## Computed mean nearest-neighbour distance, basal-plane lattice thermal conductivity at 300 K and bulk modulus for crystals of space group P3m1

For 9 crystals of space group P3m1, the mean nearest-neighbour distance, basal-plane lattice thermal conductivity at 300 K and bulk modulus were obtained from PET-MAD-S 1.6 calculations in UPET and are collected in the following table. The mean atomic mass was obtained from the formula and not from the calculations. The synthesizability of these crystals cannot be inferred from calculations of this kind, and a number of them exist only on paper.

| crystal | mean nearest-neighbour distance (Å) | basal-plane lattice thermal conductivity at 300 K (W/(m K)) | bulk modulus (GPa) | mean atomic mass (u) |
|---|---|---|---|---|
| Si11Ge | 2.3613 | 90.81 | 86.16 | 32 |
| HfSiC2 | 1.9835 | 75.49 | 170.11 | 58 |
| Al2BSbP2 | 2.2208 | 74.27 | 83.65 | 41 |
| GaB2SbAs2 | 2.1463 | 61.08 | 96.32 | 60 |
| Ga2InP3 | 2.3865 | 41.40 | 72.80 | 58 |
| Al2GaSbP2 | 2.4112 | 35.77 | 68.50 | 51 |
| Al2GaInSb4 | 2.6893 | 17.73 | 48.44 | 91 |
| AlGa2InSb4 | 2.6836 | 16.63 | 47.23 | 96 |
| ScAlAs2 | 2.5009 | 6.66 | 61.61 | 55 |

On the whole, crystals with a higher basal-plane lattice thermal conductivity at 300 K are found to have a higher bulk modulus. Contrary to this tendency, Si11Ge has a higher basal-plane lattice thermal conductivity at 300 K than HfSiC2 (90.81 W/(m K) against 75.49 W/(m K)), while its bulk modulus is lower (86.16 GPa against 170.11 GPa).